In the table that follows, 14 crystals of space group R32 that contain oxygen are listed together with their formation energy and band gap, as calculated with r2SCAN in VASP 6.6.1.

| crystal | formation energy (eV/atom) | band gap (eV) |
|---|---|---|
| HgGeO3 | -1.079 | 0.0 |
| GaAg3O3 | -0.534 | 0.0 |
| SrNbAl2O6 | -2.936 | 0.0 |
| ZrFe2PbO6 | -1.981 | 0.4 |
| SrTiBi2O6 | -2.049 | 0.9 |
| CdSnO3 | -1.620 | 1.1 |
| La2ZrPbO6 | -2.929 | 2.1 |
| CaTiAl2O6 | -3.196 | 2.5 |
| HfAl2PbO6 | -2.843 | 2.8 |
| CaZrAl2O6 | -3.408 | 4.2 |
| LuYSc2O6 | -3.764 | 4.2 |
| CaHfAl2O6 | -3.410 | 4.5 |
| Sc2PbB2O7 | -2.808 | 4.6 |
| CsBe2BO3F2 | -3.069 | 6.7 |

In the series CaTiAl2O6 2.5 eV, CaZrAl2O6 4.2 eV, CaHfAl2O6 4.5 eV, in which a single element is replaced by the next one down its group, the band gap rises at each step. In general, a higher formation energy is accompanied by a smaller band gap, although the relation is not strict. Comparison of Sc2PbB2O7 with CaTiAl2O6 shows a departure from this pattern. The formation energy of Sc2PbB2O7 is higher (-2.808 eV/atom compared with -3.196 eV/atom), whereas its band gap is larger (4.6 eV compared with 2.5 eV). A further exception is provided by CdSnO3 and SrNbAl2O6. The higher formation energy is found for CdSnO3 (-1.620 eV/atom against -2.936 eV/atom), yet its band gap of 1.1 eV is larger than the 0.0 eV obtained for SrNbAl2O6.

The calculations do not establish that every one of these crystals can be made, and a number of them exist only on paper.